**The maximum gap near the Fermi level and maximum shift of a host atom of point defects in crystals that contain tin**

My calculations with LDA in VASP gave the maximum gap near the Fermi level and maximum shift of a host atom of the 19 point defects in crystals that contain tin shown in the table.

```
crystal     crystal structure                                                              defect  max. gap near the Fermi level (eV)  max. shift of a host atom (Å)
HfGeSn2O8                Cmm2                   Hf-on-Sn antisite (site 2 of 2), cell of 24 atoms                                2.30                          0.013
Sn4Se3S5                  R3m                                  S-on-Se antisite, cell of 24 atoms                                0.41                          0.029
HfSn2Se2S4               P3m1          Se-on-Sn antisite (next to 3 S and 3 Se), cell of 36 atoms                                0.48                          0.034
Sn3Se5S                  P3m1                    S-on-Se antisite (site 2 of 5), cell of 36 atoms                                0.35                          0.037
SnO2                 P4_2/mnm  O vacancy, +3% biaxial strain in the (001) plane, cell of 23 atoms                                1.10                          0.097
SnBiSbS4                    –                          Bi-on-Sb antisite, sheet, cell of 28 atoms                                0.53                          0.116
RbKSn2O3                 R-3m                                        Rb vacancy, cell of 27 atoms                                1.01                          0.122
MgZnSn2O6                  R3                                        Zn vacancy, cell of 39 atoms                                2.28                          0.168
Si3Ge4Sn                 Pmm2                                 Si-on-Sn antisite, cell of 32 atoms                                0.34                          0.172
SnC               zinc blende                                        Sn vacancy, cell of 31 atoms                                0.56                          0.180
Ba2TiSnO6               Fm-3m                                         O vacancy, cell of 29 atoms                                1.76                          0.244
Ge2SnTe2Se               P3m1                                        Sn vacancy, cell of 23 atoms                                0.28                          0.246
Si4SnC5                    Cm                    C-on-Si antisite (site 1 of 4), cell of 30 atoms                                0.95                          0.247
ZrSnS4                   Imma                                  S-on-Sn antisite, cell of 24 atoms                                0.31                          0.268
NaSnP                  P6_3mc                                    P interstitial, cell of 25 atoms                                0.29                          0.390
Be2SiSnN4                 I-4                                        Sn vacancy, cell of 31 atoms                                3.12                          0.559
SnSiO4                P-42_1m                           O vacancy (3-fold site), cell of 23 atoms                                1.91                          0.575
Mg2SiSnN4                 I-4                                    N interstitial, cell of 33 atoms                                0.47                          0.788
Cs2SnCl6                Fm-3m                                        Sn vacancy, cell of 35 atoms                                1.16                          1.178
```

The maximum shift of a host atom ranges from 0.013 Å for the Hf-on-Sn antisite in HfGeSn2O8 to 1.178 Å for the Sn vacancy in Cs2SnCl6. I also checked whether the maximum shift of a host atom depends on the maximum gap near the Fermi level, but the values in the table show no clear link.